### Calculated density, volume per atom, maximum zone-centre phonon frequency without LO shift and bulk modulus of crystals that contain gallium

We ran MACE-MPA-0 calculations in MACE for 14 crystals that contain gallium. The table gives the resulting density, volume per atom, maximum zone-centre phonon frequency without LO shift and bulk modulus for each of them.

| crystal | structure | density (g/cm³) | volume per atom (Å³) | max. phonon at Γ, no LO shift (cm⁻¹) | bulk modulus (GPa) |
|---|---|---|---|---|---|
| AlGaAu | half-Heusler | 8.5 | 19.035 | 215.6 | 86.52 |
| GaNi2As | Pmc2_1 | 7.8 | 13.865 | 232.1 | 109.12 |
| Zn2GaAgO4 | P2/m | 6.5 | 11.810 | 599.9 | 136.47 |
| Ga2CuSiN4 | P-6m2 | 5.7 | 10.481 | 622.0 | 168.78 |
| ScAlGa2N4 | Cmmm | 5.6 | 9.924 | 615.8 | 198.08 |
| AlGaCu2O4 | P2/m | 5.5 | 10.894 | 670.2 | 147.76 |
| Ga5Sb4P | Imm2 | 5.2 | 27.722 | 329.9 | 51.63 |
| GaInAs2 | R3m | 5.2 | 26.828 | 238.1 | 53.21 |
| AlGa2BSb4 | Pm | 5.2 | 26.755 | 432.9 | 57.71 |
| AlGaIn2SbAs3 | R3m | 4.9 | 28.251 | 342.4 | 51.20 |
| AlGaTlP3 | Imm2 | 4.8 | 22.878 | 395.9 | 80.42 |
| Al3Ga3As5N | Pmm2 | 4.4 | 21.320 | 384.5 | 72.88 |
| Ga6AsP5 | Cm | 4.2 | 21.148 | 401.5 | 74.57 |
| Al3Ga2As4P | Imm2 | 4.0 | 22.950 | 389.8 | 78.93 |

At the top of the range, the bulk modulus of ScAlGa2N4 is highest, at 198.08 GPa. At the bottom sits AlGaIn2SbAs3, with 51.20 GPa. On the whole, the bulk modulus and the volume per atom run against each other: where the bulk modulus is higher, the volume per atom tends to be smaller.

An exception to this trend shows up with AlGaTlP3 and Ga6AsP5. Although AlGaTlP3 has the higher bulk modulus of the two (80.42 GPa against 74.57 GPa), its volume per atom is larger, at 22.878 Å³ against 21.148 Å³. The mean bulk modulus is 146.58 GPa among the 3 crystals that contain nitrogen and 84.32 GPa among the rest.